The following table contains the maximum gap near the Fermi level and maximum atomic spin moment of 14 point defects in crystals that contain oxygen. All values are calculated, using LDA in CP2K. Prior to these calculations, all structures had been relaxed using PBEsol.

```
crystal    crystal structure                        defect  max. gap near the Fermi level (eV)  max. spin moment of an atom (μB)
MnZnO3                   R32    La-doped, cell of 40 atoms                               0.795                             2.732
Ni2SiO4               spinel    Ge-doped, cell of 28 atoms                               0.413                             1.529
SnO2                P4_2/mnm     N-doped, cell of 24 atoms                               0.709                             0.940
SiSn3O8                 Cmmm     N-doped, cell of 24 atoms                               0.844                             0.901
CdSO4                 Pmn2_1     P-doped, cell of 24 atoms                               0.802                             0.897
Al2SiO5                 Cmcm  Al vacancy, cell of 47 atoms                               5.178                             0.626
Al3GaO6                   Cm     P-doped, cell of 30 atoms                               2.324                             0.602
VTlO3                   Pbcm     N-doped, cell of 40 atoms                               1.489                             0.491
ScGaBi2O6                 R3    Ge-doped, cell of 40 atoms                               1.833                             0.484
MgZnO2                  C2/m     N-doped, cell of 32 atoms                               1.824                             0.444
GeC3O8                    C2    Al-doped, cell of 24 atoms                               4.151                             0.302
MgAl2O4                  R3m    Hg-doped, cell of 28 atoms                               2.583                             0.267
Y2O3                  P6/mmm   Y vacancy, cell of 29 atoms                               2.371                             0.217
ZrSiO4                 F-43m    Ga-doped, cell of 24 atoms                               4.733                             0.116
```

The Al vacancy in Al2SiO5 shows the largest maximum gap near the Fermi level, 5.178 eV, whereas Ge-doped Ni2SiO4 shows the smallest, 0.413 eV. There is a general tendency for the maximum atomic spin moment to be smaller in crystals whose maximum gap near the Fermi level is larger.

The Al vacancy in Al2SiO5 and N-doped MgZnO2 run against this tendency. The Al vacancy in Al2SiO5 has the larger maximum gap near the Fermi level of the two (5.178 eV against 1.824 eV), yet its maximum atomic spin moment is larger (0.626 μB against 0.444 μB). For La-doped MnZnO3 and P-doped CdSO4 the maximum gap near the Fermi level is 0.795 eV and 0.802 eV, nearly equal, whereas the maximum atomic spin moment is clearly different, 2.732 μB and 0.897 μB. For the 3 entries that contain aluminium, the maximum gap near the Fermi level averages 3.362 eV. The remaining entries average 1.815 eV.